This table covers 7 crystals of space group Pm-3m. Listed are longitudinal speed of sound, elastic constant C12 and entropy at 298 K, calculated at the PET-OMAD-S level with UPET 0.3.1.

| crystal | longitudinal speed of sound (km/s) | C12 (GPa) | entropy at 298 K (J/(K·mol of atoms)) |
|---|---|---|---|
| Ti4CN3 | 9.83 | 126.7 | 13.76 |
| Sc3AlC | 7.98 | 37.0 | 23.71 |
| TaO | 5.91 | 137.8 | 23.08 |
| CdNi3C | 5.74 | 124.2 | 28.12 |
| YRh3B | 5.61 | 112.2 | 29.01 |
| Sc3TlB | 4.88 | 31.2 | 33.11 |
| Y3PbC | 4.81 | 28.2 | 34.79 |

Longitudinal speed of sound is highest for Ti4CN3 (9.83 km/s) and lowest for Y3PbC (4.81 km/s). Longitudinal speed of sound and entropy at 298 K tend to move in opposite directions: where longitudinal speed of sound is higher, entropy at 298 K is usually lower. The tendency does not hold for Sc3AlC and TaO. With longitudinal speed of sound values of 7.98 km/s and 5.91 km/s, the entropy at 298 K of Sc3AlC is higher: 23.71 J/(K·mol of atoms) against 23.08 J/(K·mol of atoms). The 4 entries that contain carbon have an average longitudinal speed of sound of 7.09 km/s, compared with 5.47 km/s for all other entries.